# Fermi velocities of crystals with the rock-salt structure

In this example, 9 crystals with the rock-salt structure are compared. Their Fermi velocities were calculated with PBEsol, using Elk 10.4.9. Before these calculations, the crystal structures had been relaxed with PBE. Unlike the other values, the mean atomic mass is not a calculated result. It is taken from the formula.

```
crystal  mean atomic mass (u)  mean Fermi velocity (×10⁵ m/s)
ScBi                    127.0                             6.1
LuBi                    192.0                             7.0
InSe                     96.9                             8.2
TiSi                     38.0                             3.2
TbBi                    184.0                             0.4
AlAs                     51.0                             7.4
TiN                      30.9                             7.1
TiS                      40.0                             5.3
ScSb                     83.4                             6.5
```

If the mean atomic mass and the Fermi velocity of the crystals are compared, no clear pattern is found.